For 14 films that contain germanium, we worked out the surface energy, electron affinity and mean nearest-neighbour distance. The method was PBE, and the program was GPAW. The table shows the values.

```
crystal         crystal structure    film  surface energy (J/m²)  electron affinity (eV)  mean nearest-neighbour distance (Å)
SiGeN2O(100)                 P2_1  14.5 Å                   1.58                   3.969                                 1.71
GeO2(0001)                 P3_121   9.6 Å                   0.50                   4.926                                 1.77
In2Ge2O7(110)                C2/m  15.9 Å                   0.77                   5.903                                 1.85
ZrGeO4(001)                I4_1/a   5.3 Å                   0.82                   3.888                                 1.86
ZnGeN2(11-20)                P3m1   6.4 Å                   1.05                   4.965                                 1.87
MgGeN2(11-20)                P3m1   4.9 Å                   1.25                   4.428                                 1.87
MgGeO3(001)                  C2/m  17.8 Å                   0.85                   4.552                                 1.88
Ge3C(11-20)                   R3m   7.3 Å                   0.57                   4.205                                 2.11
Li4SiGeS6(010)                 Cm  17.7 Å                   0.22                   3.601                                 2.25
BeGeAs2(11-20)                R3m   3.9 Å                   0.55                   4.390                                 2.27
GeSnTeS(010)                   Cm   6.3 Å                   0.29                   4.133                                 2.60
Mg2Ge(111)           antifluorite   3.7 Å                   0.61                   2.912                                 2.74
CsGeBr3(11-20)                R3m  12.0 Å                   0.05                   3.473                                 2.80
SrCaGe(001)                  Pnma   9.2 Å                   0.59                   2.397                                 3.06
```

- Crystals with a larger mean nearest-neighbour distance mostly have a smaller electron affinity. This is a trend, not a strict rule.
- The trend does not hold for MgGeO3(001) and SiGeN2O(100). MgGeO3(001) has a mean nearest-neighbour distance of 1.88 Å and SiGeN2O(100) one of 1.71 Å. Still, the electron affinity of MgGeO3(001) is larger: 4.552 eV against 3.969 eV.
- The same happens with BeGeAs2(11-20) and ZrGeO4(001). BeGeAs2(11-20) has a larger mean nearest-neighbour distance than ZrGeO4(001), 2.27 Å compared with 1.86 Å. Its electron affinity is larger, though: 4.390 eV compared with 3.888 eV.
- Taking only the 5 crystals that contain oxygen, the mean electron affinity is 4.648 eV. Taking all the others, it is 3.834 eV.